Crystals of space group Pm-3m that contain sulfur: band gap and formation energy

The table below gathers 6 crystals of space group Pm-3m that contain sulfur and gives their band gap and formation energy, all calculated with SCAN in VASP.

```
crystal  band gap (eV)  formation energy (eV/atom)
Ca4Te3S          2.095                     -1.9108
Ca4TeS3          2.486                     -2.2063
Sr4TeS3          2.610                     -2.2589
Sr4Te3S          2.259                     -2.0193
Cd4Te3S          0.000                     -0.3368
Ba4Te3S          2.057                     -2.0775
```

At one end of the range stands Cd4Te3S, whose formation energy of -0.3368 eV/atom is the highest here. At the other end is Sr4TeS3, with -2.2589 eV/atom. In most cases, the crystals with the larger band gap turn out to be the ones with the lower formation energy. Not every crystal follows suit. Although Ca4Te3S exceeds Ba4Te3S in band gap, with 2.095 eV against 2.057 eV, its formation energy of -1.9108 eV/atom is higher than that of Ba4Te3S, which is -2.0775 eV/atom. Going down the group for one element while the rest stays fixed pushes the formation energy downwards without interruption: Ca4Te3S -1.9108 eV/atom, Sr4Te3S -2.0193 eV/atom, Ba4Te3S -2.0775 eV/atom.